# Crystals of two elements, calculated volume per atom and density

The table lists the volume per atom and density of 10 crystals of two elements, calculated with PET-OMAD-S in UPET 0.3.1.

```json
[
  {"crystal": "AgPt (P4/nmm)", "volume per atom (Å³)": 15.70, "density (g/cm³)": 16.0},
  {"crystal": "TaMo5 (P4/mmm)", "volume per atom (Å³)": 15.67, "density (g/cm³)": 11.7},
  {"crystal": "ZrAg2 (I4/mmm)", "volume per atom (Å³)": 18.26, "density (g/cm³)": 9.3},
  {"crystal": "ZnNi (P4/mmm)", "volume per atom (Å³)": 11.48, "density (g/cm³)": 9.0},
  {"crystal": "Cd2Cu (antifluorite)", "volume per atom (Å³)": 19.51, "density (g/cm³)": 8.2},
  {"crystal": "AlCu3 (Pm-3n)", "volume per atom (Å³)": 12.13, "density (g/cm³)": 7.4},
  {"crystal": "GaN (P4_2/mnm)", "volume per atom (Å³)": 11.91, "density (g/cm³)": 5.8},
  {"crystal": "LiGa (Fd-3m)", "volume per atom (Å³)": 14.57, "density (g/cm³)": 4.4},
  {"crystal": "SiO2 (fluorite)", "volume per atom (Å³)": 7.83, "density (g/cm³)": 4.2},
  {"crystal": "BeF2 (P3_121)", "volume per atom (Å³)": 11.35, "density (g/cm³)": 2.3}
]
```

Volume per atom ranges from 7.83 Å³ for SiO2 to 19.51 Å³ for Cd2Cu. Volume per atom and density tend to rise together in this table. An exception: Cd2Cu, with volume per atom 19.51 Å³, has a density of 8.2 g/cm³, while TaMo5, with volume per atom 15.67 Å³, has 11.7 g/cm³. So Cd2Cu has the larger volume per atom, but its density is lower. LiGa has a larger volume per atom than ZnNi (14.57 Å³ against 11.48 Å³), yet a lower density (4.4 g/cm³ against 9.0 g/cm³). This pair is a further exception. Density is the mean atomic mass divided by the volume per atom. With mass in u and volume in Å³, multiplying by 1.6605 gives g/cm³. ZnNi and BeF2 have nearly the same volume per atom (11.48 Å³ and 11.35 Å³) but clearly different density (9.0 g/cm³ and 2.3 g/cm³).